## Calculated ionisation energy, minimum direct gap and electron affinity for films with (10-11) faces

For this table I ran VASP with r2SCAN on 9 films with (10-11) faces and took their ionisation energy, minimum direct gap and electron affinity from the output. All structures had been relaxed with PBEsol first, and I used them as they were.

| crystal | crystal structure | film | ionisation energy (eV) | minimum direct gap (eV) | electron affinity (eV) |
|---|---|---|---|---|---|
| TeSe2(10-11) | – | 10 Å, Se at the surface | 5.152 | 0.3 | 4.8 |
| SrAl2Si2(10-11) | P-3m1 | 6.5 Å | 3.588 | 0.5 | 3.4 |
| TeS2(10-11) | – | 10 Å, S at the surface | 5.548 | 0.6 | 5.1 |
| Ge(10-11) | P6_3/mmc | 10.7 Å, H-capped | 4.533 | 0.9 | 3.6 |
| Si(10-11) | P6_3/mmc | 10.3 Å, H-capped | 4.764 | 1.4 | 3.7 |
| La2O3(10-11) | P-3m1 | 11.8 Å | 2.138 | 1.4 | 0.8 |
| GaInO3(10-11) | R-3 | 8.6 Å | 6.718 | 1.7 | 5.0 |
| TiZnO3(10-11) | R-3 | 8.4 Å | 6.971 | 3.2 | 3.8 |
| TiO2(10-11) | P3_121 | 7.8 Å | 8.254 | 4.0 | 4.4 |

Where the electron affinity is larger, the ionisation energy is mostly higher as well. One case that goes against this is TeS2(10-11) and TiO2(10-11): TeS2(10-11) has the larger electron affinity of the two (5.1 eV against 4.4 eV), yet its ionisation energy of 5.548 eV is lower than the 8.254 eV of TiO2(10-11). The spread in electron affinity is set by TeS2(10-11), at 5.1 eV, and La2O3(10-11), at 0.8 eV.